For 10 crystals of space group R3 we calculated the formation energy and density with PBE+D3(BJ), using SIESTA 5.4.2, and the results are collected in the table below. These calculations do not establish that all the crystals can be made, and some of them exist only on paper.

```json
[
  {"crystal": "Mg2SiGeO6", "formation energy (eV/atom)": -2.459, "density (g/cm³)": 4.29},
  {"crystal": "Al2GaInO6", "formation energy (eV/atom)": -2.366, "density (g/cm³)": 5.55},
  {"crystal": "Mg2GeSnO6", "formation energy (eV/atom)": -2.145, "density (g/cm³)": 5.19},
  {"crystal": "MgZnGe2O6", "formation energy (eV/atom)": -1.856, "density (g/cm³)": 5.40},
  {"crystal": "ZnCdSiGeO6", "formation energy (eV/atom)": -1.806, "density (g/cm³)": 5.97},
  {"crystal": "Cd2SiGeO6", "formation energy (eV/atom)": -1.749, "density (g/cm³)": 6.28},
  {"crystal": "AlGa2N3", "formation energy (eV/atom)": -1.013, "density (g/cm³)": 5.12},
  {"crystal": "BiSbI6", "formation energy (eV/atom)": -0.856, "density (g/cm³)": 5.55},
  {"crystal": "Sn3Se5S", "formation energy (eV/atom)": -0.428, "density (g/cm³)": 5.69},
  {"crystal": "AlGa2As3", "formation energy (eV/atom)": -0.348, "density (g/cm³)": 4.66}
]
```

At one end of the range sits Cd2SiGeO6, whose density is 6.28 g/cm³, and at the other end sits Mg2SiGeO6, with 4.29 g/cm³. The density does not follow the formation energy in any evident way here. For the 3 crystals that contain magnesium, the mean density comes to 4.96 g/cm³, and for the rest it comes to 5.55 g/cm³.